## Crystals of space group R-3m: density, formation energy and Fermi velocity

For 15 crystals of space group R-3m, the table gives the density, formation energy and Fermi velocity as calculated with PBE in CP2K. Volumes from PBE tend to be slightly larger than measured volumes. The densities therefore come out slightly too low.

| crystal | density (g/cm³) | formation energy (eV/atom) | mean Fermi velocity (×10⁵ m/s) |
|---|---|---|---|
| AgPt | 15.3 | -0.0419 | 8.16 |
| Hf2CO | 13.1 | -1.8482 | 6.91 |
| ZrWC2 | 10.7 | -0.4944 | 5.95 |
| Hf2SiC | 10.7 | -0.8045 | 6.14 |
| CuMo | 9.3 | 0.3566 | 5.78 |
| ZrTaGe2 | 9.0 | -0.3508 | 4.49 |
| TiPbN2 | 8.7 | -0.4010 | 3.01 |
| LaCo2Si | 6.7 | -0.3800 | 2.38 |
| LaNi2Si | 6.6 | -0.6234 | 4.19 |
| Nb2SiC | 6.5 | -0.4486 | 4.69 |
| TiCu | 6.3 | 0.1079 | 3.24 |
| TiVC2 | 5.3 | -0.7109 | 4.01 |
| Ti2CN | 5.1 | -1.3898 | 5.92 |
| Ti2C | 4.5 | -0.6996 | 2.89 |
| YSc | 3.9 | 0.0751 | 2.66 |

AgPt has the highest density in the table, 15.3 g/cm³, and YSc has the lowest density, 3.9 g/cm³. Where the Fermi velocity is higher, the density tends to be higher too. Ti2CN and TiPbN2 break the tendency. The Fermi velocity is higher for Ti2CN (5.92 ×10⁵ m/s, against 3.01 ×10⁵ m/s), while the density is lower for Ti2CN (5.1 g/cm³, against 8.7 g/cm³). The trend fails for TiVC2 and LaCo2Si too. Here TiVC2 carries the higher Fermi velocity (4.01 ×10⁵ m/s against 2.38 ×10⁵ m/s), while the density of TiVC2, 5.3 g/cm³, is lower than the 6.7 g/cm³ of LaCo2Si. With a Fermi velocity of 5.95 ×10⁵ m/s for ZrWC2 and 5.92 ×10⁵ m/s for Ti2CN, the two are close. Their density is not: 10.7 g/cm³ and 5.1 g/cm³.